## Calculated change in volume per atom and distance to the site's neighbours of nickel-doped crystals that contain silicon

Using the unnamed code with HSE06, we calculated the change in volume per atom and distance to the site's neighbours of 10 nickel-doped crystals that contain silicon. The table summarizes the values.

\begin{tabular}{lrrrr}
\hline
crystal & crystal structure & defect & change in volume (\%) & mean distance to neighbours (Å) \\
\hline
TiCoSi & P-62m & Ni-doped, cell of 27 atoms & 0.26 & 2.62 \\
SiN2 & Pa-3 & Ni-doped, cell of 48 atoms & 0.25 & 1.91 \\
CoSi2 & fluorite & Ni-doped, cell of 48 atoms & 0.03 & 2.29 \\
Ti10Si3Ge3 & P-62m & Ni-doped, cell of 32 atoms & -0.32 & 2.70 \\
WSi2 & I4/mmm & Ni-doped, cell of 27 atoms & -0.50 & 2.59 \\
Pt2Si & P31m & Ni-doped, cell of 27 atoms & -0.92 & 2.72 \\
Si & Cmcm & Ni-doped, cell of 36 atoms & -1.01 & 2.28 \\
BaSi2 & Pnma & Ni-doped, cell of 24 atoms & -1.15 & 2.39 \\
Pd2Si & P-62m & Ni-doped, cell of 27 atoms & -1.21 & 2.33 \\
CdSiP2 & I-42d & Ni-doped, cell of 40 atoms & -2.25 & 2.30 \\
\hline
\end{tabular}

The distance to the site's neighbours does not follow the change in volume per atom in any clear way across this set. The largest change in volume per atom in the table belongs to Ni-doped TiCoSi (0.26 %), and the smallest belongs to Ni-doped CdSiP2 (-2.25 %).